### Films that contain zinc: band gap, ionisation energy and electron affinity

Below are 11 films that contain zinc with their band gap, ionisation energy and electron affinity, all calculated with PW91 using GPAW. All crystal structures had first been relaxed with PBE.

| crystal | crystal structure | film | band gap (eV) | ionisation energy (eV) | electron affinity (eV) |
|---|---|---|---|---|---|
| K4ZnP2(11-20) | R-3m | 14.2 Å | 0.5 | 2.8 | 2.34 |
| ZnTe(10-10) | wurtzite | 7.5 Å | 1.7 | 5.3 | 3.61 |
| MgZnCd2Te4(010) | Cm | 11.5 Å | 1.6 | 5.4 | 3.85 |
| Zn2TeSe(11-20) | R3m | 8.4 Å | 1.7 | 5.5 | 3.86 |
| ZnCd2SeS2(010) | Imm2 | 4.1 Å | 2.0 | 5.6 | 3.57 |
| ZnSiP2(110) | I-42d | 13.4 Å | 0.9 | 5.6 | 4.69 |
| MgZnTe2(11-20) | P3m1 | 8.9 Å | 2.2 | 5.7 | 3.48 |
| CdZnS2(10-10) | P6_3mc | 10.4 Å | 1.2 | 5.8 | 4.57 |
| MgZn3Se2S2(11-20) | P3m1 | 6.0 Å | 2.4 | 6.0 | 3.63 |
| Zn3SO2(110) | Cmc2_1 | 5.2 Å | 2.0 | 6.3 | 4.36 |
| ZnF2(001) | rutile | 7.9 Å | 3.5 | 7.8 | 4.24 |

The ionisation energy ranges from 2.8 eV for K4ZnP2(11-20) to 7.8 eV for ZnF2(001). Crystals with a larger band gap mostly have a higher ionisation energy. Compare ZnTe(10-10) and ZnSiP2(110): ZnTe(10-10) has the larger band gap (1.7 eV, 0.9 eV), but the lower ionisation energy (5.3 eV, 5.6 eV).